What follows is a table of 7 films that contain nitrogen together with their ionisation energy, surface energy, band gap and electron affinity, each value calculated with PBEsol in GPAW 26.7.0.

```
crystal	crystal structure	film	ionisation energy (eV)	surface energy (J/m²)	band gap (eV)	electron affinity (eV)
NaNO2(100)	Imm2	8.9 Å	5.40	0.2	2.238	3.17
In5P3N2(100)	Imm2	3.9 Å	5.48	0.6	1.536	3.94
Ca3AsN(001)	Pnma	6.7 Å	2.19	0.8	0.586	1.60
NbNO(001)	P2_1/c	5.1 Å	6.86	1.5	1.656	5.21
ScInN2(10-10)	R-3m	3.7 Å	4.43	1.8	0.401	4.03
Si2CN4(010)	P2_1/m	6.9 Å	5.23	1.8	0.909	4.32
MgGeN2(11-20)	R-3m	8.9 Å	4.41	2.2	0.627	3.79
```

For most pairs of crystals in the table, the one whose ionisation energy is higher also has the larger band gap. The comparison between In5P3N2(100) and NaNO2(100) departs from this pattern, since In5P3N2(100) has the higher ionisation energy, 5.48 eV against 5.40 eV, while its band gap is smaller, 1.536 eV against 2.238 eV. Of the crystals in the table, NaNO2(100) has the largest band gap, at 2.238 eV, and ScInN2(10-10) the smallest band gap, at 0.401 eV.